# Gap between filled and empty levels and maximum atomic spin moment in point defects in crystals that contain phosphorus

The table lists the gap between filled and empty levels and maximum atomic spin moment of 6 point defects in crystals that contain phosphorus. All values were calculated with r2SCAN+rVV10 in VASP. The crystal structures had been relaxed with PBEsol before these calculations.

```
crystal,crystal structure,defect,gap between filled and empty levels (eV),max. spin moment of an atom (μB)
AlPO4,I-4,"Pb-doped, −1% biaxial strain in the (001) plane, cell of 48 atoms",0.68,0.22
CdHgPI,Pmm2,"Hg vacancy, cell of 31 atoms",0.57,0.36
Na3AlP2,Ibam,"Si-doped, cell of 24 atoms",0.32,0.19
Al2InP3,Imm2,"P vacancy (next to 3 Al and 1 In), cell of 29 atoms",0.27,0.06
Al2AsP,R3m,"P vacancy, +1.2% biaxial strain in the (0001) plane, cell of 27 atoms",0.00,0.06
K4ZnAsP,R3m,"Li-doped, cell of 28 atoms",0.00,0.17
```

In most cases, a larger maximum atomic spin moment comes with a larger gap between filled and empty levels. Li-doped K4ZnAsP and the P vacancy in Al2InP3 go against this trend. Li-doped K4ZnAsP has the larger maximum atomic spin moment of the two, 0.17 μB against 0.06 μB. Yet its gap between filled and empty levels is smaller: 0.00 eV against 0.27 eV.